## Defect formation energy and outward shift of the neighbours of germanium vacancies

In this exercise we look at 15 germanium vacancies. For each one, the defect formation energy and outward shift of the neighbours were calculated with SevenNet-0, using SevenNet.

| crystal | crystal structure | defect | defect formation energy (eV) | mean outward shift of neighbours (Å) |
|---|---|---|---|---|
| ZnGeO3 | R-3 | Ge vacancy, cell of 39 atoms | 9.7 | 0.23 |
| Si3Ge | R3 | Ge vacancy (site 2 of 3), cell of 23 atoms | 2.2 | -0.20 |
| SiGe5Sn2 | P3m1 | Ge vacancy (site 5 of 5), −2.4% biaxial strain in the (0001) plane, cell of 31 atoms | 0.6 | -0.54 |
| Si7Ge3 | R3m | Ge vacancy (site 3 of 3), cell of 29 atoms | 2.4 | -0.32 |
| Ge7Sn | Amm2 | Ge vacancy (site 5 of 5), cell of 31 atoms | 1.2 | -0.28 |
| Si7Ge | R3m | Ge vacancy, cell of 31 atoms | 2.3 | -0.24 |
| GeO2 | P4_2/mnm | Ge vacancy, cell of 23 atoms | 6.5 | 0.08 |
| Si4Ge7Sn | P3m1 | Ge vacancy (site 2 of 7), cell of 35 atoms | 0.4 | -0.40 |
| ZrHfGe2O8 | I-4m2 | Ge vacancy (site 2 of 2), cell of 35 atoms | 10.6 | 0.10 |
| Mg4SiGe | P4/mmm | Ge vacancy, cell of 23 atoms | 2.0 | -0.04 |
| NiPd2RuGe2 | P-4m2 | Ge vacancy, cell of 23 atoms | 2.5 | -0.10 |
| GeBi2Te4 | – | Ge vacancy, sheet, cell of 27 atoms | 0.7 | -0.02 |
| Si11Ge | P3m1 | Ge vacancy, cell of 47 atoms | 2.4 | -0.24 |
| Si9Ge5 | C2 | Ge vacancy (site 2 of 3), cell of 27 atoms | 2.4 | -0.30 |
| Ge | P6_3/mmc | Ge vacancy, +1.5% biaxial strain in the (0001) plane, cell of 35 atoms | 1.1 | -0.32 |

Of all the crystals listed, the Ge vacancy in ZrHfGe2O8 has the highest defect formation energy, 10.6 eV, while the Ge vacancy in Si4Ge7Sn has the lowest, 0.4 eV. In most rows, the defect formation energy is higher when the outward shift of the neighbours is larger. This is a tendency rather than a strict rule.

A departure from this is found for the Ge vacancy in GeBi2Te4 and the Ge vacancy in Si7Ge3. Although the outward shift of the neighbours of the Ge vacancy in GeBi2Te4 is larger (-0.02 Å versus -0.32 Å), its defect formation energy is lower (0.7 eV versus 2.4 eV). The mean defect formation energy is 8.9 eV for the 3 crystals that contain oxygen and 1.7 eV for those that do not.